Crystals of space group Pmmm, net spin moment per atom, degree of spin polarisation near the Fermi level and density

For 12 crystals of space group Pmmm I calculated the net spin moment per atom, degree of spin polarisation near the Fermi level and density with PBE, using VASP 6.6.1. The results are in the table below. The mean atomic mass needs no calculation and follows directly from each formula. Compared with measurement, PBE volumes are usually slightly larger, and the densities correspondingly slightly smaller.

| crystal | net moment per atom (μB) | degree of spin polarisation (%) | mean atomic mass (u) | density (g/cm³) |
|---|---|---|---|---|
| Fe3CoNi2 | 1.76 | 61 | 57.3 | 8.42 |
| FeCoPt2 | 1.41 | 60 | 126.2 | 15.22 |
| Ni3Pd | 0.58 | 81 | 70.6 | 9.68 |
| Fe3Ni4Hg | 1.29 | 57 | 75.4 | 10.03 |
| Al2Ni3Pt3 | 0.17 | 33 | 101.9 | 12.76 |
| FeCoNiRe | 0.28 | 5 | 89.9 | 12.93 |
| MnCoNi5Pt | 1.05 | 46 | 75.3 | 10.56 |
| Fe3Ni3Si2 | 0.81 | 55 | 50.0 | 7.49 |
| Co2NiPd | 1.17 | 77 | 70.7 | 9.67 |
| Co2NiIr | 1.02 | 27 | 92.2 | 12.85 |
| Hf2RuSiN4 | 0.09 | 12 | 67.8 | 10.54 |
| Mn2Al4GaNi | 0.60 | 17 | 43.3 | 5.24 |

The highest density in the table belongs to FeCoPt2 (15.22 g/cm³), the lowest to Mn2Al4GaNi (5.24 g/cm³). Where the density is higher, the mean atomic mass is usually higher too. One exception is FeCoNiRe: its density is higher than that of Al2Ni3Pt3 (12.93 g/cm³ against 12.76 g/cm³), yet its mean atomic mass is lower (89.9 u against 101.9 u). Hf2RuSiN4 and Co2NiPd likewise do not fit. Of the two, Hf2RuSiN4 has the higher density, 10.54 g/cm³ as opposed to 9.67 g/cm³, yet I get a mean atomic mass of 67.8 u for Hf2RuSiN4, which is lower than the 70.7 u of Co2NiPd. Co2NiPd is less dense than Hf2RuSiN4 even though its atoms are heavier. The reason is that they take up more room, with a volume per atom of 12.2 Å³ against 10.7 Å³. Density is mean atomic mass over volume per atom, so the larger volume outweighs the extra mass. Of the entries, 3 contain platinum. Their mean density is 12.85 g/cm³, while the other crystals come to 9.65 g/cm³.